### A table of distance to the site's neighbours, maximum gap near the Fermi level and change in volume per atom for iron-doped crystals

The table below lists the distance to the site's neighbours, maximum gap near the Fermi level and change in volume per atom of 6 iron-doped crystals, all calculated with PBEsol in Quantum ESPRESSO.

\begin{tabular}{lrrrrr}
\hline
crystal & crystal structure & defect & mean distance to neighbours (Å) & max. gap near the Fermi level (eV) & change in volume (\%) \\
\hline
LaNbSi2O8 & I-4m2 & Fe-doped, cell of 48 atoms & 1.73 & 0.711 & 0.668 \\
Li2CrF6 & P4\_2/mnm & Fe-doped, cell of 36 atoms & 1.87 & 1.590 & 0.313 \\
ZrTi2Pb3O9 & Pm & Fe-doped, cell of 30 atoms & 1.95 & 0.957 & -0.977 \\
BaTiO3 & Pmm2 & Fe-doped, −3\% biaxial strain in the (100) plane, cell of 40 atoms & 1.96 & 0.295 & 0.453 \\
Sr2NiMoO6 & I4/m & Fe-doped, cell of 40 atoms & 2.01 & 0.240 & 0.555 \\
MgMnO2 & C2/m & Fe-doped, cell of 32 atoms & 2.17 & 0.397 & -0.680 \\
\hline
\end{tabular}

The distance to the site's neighbours and the maximum gap near the Fermi level tend to move in opposite directions: where the distance to the site's neighbours is larger, the maximum gap near the Fermi level is usually smaller. A case that runs against it is Fe-doped Li2CrF6, whose distance to the site's neighbours of 1.87 Å exceeds the 1.73 Å of Fe-doped LaNbSi2O8, while its maximum gap near the Fermi level of 1.590 eV is larger than the value for Fe-doped LaNbSi2O8, 0.711 eV. The maximum gap near the Fermi level ranges from 0.240 eV for Fe-doped Sr2NiMoO6 up to 1.590 eV for Fe-doped Li2CrF6. The crystals Fe-doped ZrTi2Pb3O9 and Fe-doped BaTiO3 have nearly the same distance to the site's neighbours, 1.95 Å and 1.96 Å, yet their maximum gap near the Fermi level differs clearly: 0.957 eV against 0.295 eV.